# Computed values for crystals that contain calcium: band gaps

Calculations with PW91 in ABINIT give the band gaps of the 10 crystals that contain calcium listed in the table below. A word on the structures: they were relaxed with PBEsol before the calculations reported here. The mean atomic mass in the table is not a result of the calculations. It follows directly from the formula.

\begin{tabular}{lrrr}
\hline
crystal & structure & mean atomic mass (u) & band gap (eV) \\
\hline
Na2CaZrO4 & P1 & 30.2 & 3.46 \\
CaAl2 & cubic Laves & 31.3 & 0.00 \\
Ca2Si & Pnma & 36.1 & 0.21 \\
Sr2CaGa3Si3H3 & R3 & 42.6 & 0.32 \\
Ca2TiPbO6 & P4/mmm & 43.1 & 0.45 \\
Sr2CaWO6 & Pmmn & 49.5 & 2.91 \\
Sr2CaGa3Ge3H3 & R3 & 53.8 & 0.48 \\
Ca2HfPbO6 & P4/mmm & 56.2 & 0.89 \\
Sr2CaGa3Sn3H3 & R3 & 65.3 & 0.43 \\
Na3CaLuSe4 & P-43m & 66.7 & 2.42 \\
\hline
\end{tabular}

For the crystals at hand, the band gap does not follow the mean atomic mass in any recognisable way. Of all the crystals in the table, Na2CaZrO4 has the largest band gap, 3.46 eV, and CaAl2 the smallest, 0.00 eV. The band gaps here come from PW91, which usually gives values smaller than measured ones.